This entry gives density of states near the Fermi level and net spin moment per atom for 11 crystals of space group Pm. The values come from PBEsol calculations in GPAW.

```json
[
  {"crystal": "MnAl5Co2AuPt", "DOS within 0.2 eV of the Fermi level (states/eV per atom)": 0.45, "net moment per atom (μB)": 0.1},
  {"crystal": "CoPd", "DOS within 0.2 eV of the Fermi level (states/eV per atom)": 1.01, "net moment per atom (μB)": 1.1},
  {"crystal": "Co2NiRuGe4", "DOS within 0.2 eV of the Fermi level (states/eV per atom)": 0.47, "net moment per atom (μB)": 0.1},
  {"crystal": "Fe3Co5", "DOS within 0.2 eV of the Fermi level (states/eV per atom)": 0.76, "net moment per atom (μB)": 2.0},
  {"crystal": "MnAl5Co2PtIr", "DOS within 0.2 eV of the Fermi level (states/eV per atom)": 0.43, "net moment per atom (μB)": 0.1},
  {"crystal": "Al2CoNi", "DOS within 0.2 eV of the Fermi level (states/eV per atom)": 0.65, "net moment per atom (μB)": 0.1},
  {"crystal": "Fe2NiPdB4", "DOS within 0.2 eV of the Fermi level (states/eV per atom)": 0.34, "net moment per atom (μB)": 0.0},
  {"crystal": "MnFe4Co3", "DOS within 0.2 eV of the Fermi level (states/eV per atom)": 0.93, "net moment per atom (μB)": 2.2},
  {"crystal": "Fe2PtRhB4", "DOS within 0.2 eV of the Fermi level (states/eV per atom)": 0.56, "net moment per atom (μB)": 0.1},
  {"crystal": "Fe3CoB4", "DOS within 0.2 eV of the Fermi level (states/eV per atom)": 0.71, "net moment per atom (μB)": 0.4},
  {"crystal": "Fe3NiCuPt", "DOS within 0.2 eV of the Fermi level (states/eV per atom)": 0.88, "net moment per atom (μB)": 1.5}
]
```

A higher density of states near the Fermi level mostly goes with a larger net spin moment per atom in this table. CoPd goes against this: its density of states near the Fermi level is higher than that of Fe3Co5 (1.01 states/eV per atom against 0.76 states/eV per atom), yet its net spin moment per atom is smaller (1.1 μB against 2.0 μB). Crystals that contain aluminium number 3. On average their net spin moment per atom is 0.1 μB. For the remaining crystals it is 0.9 μB.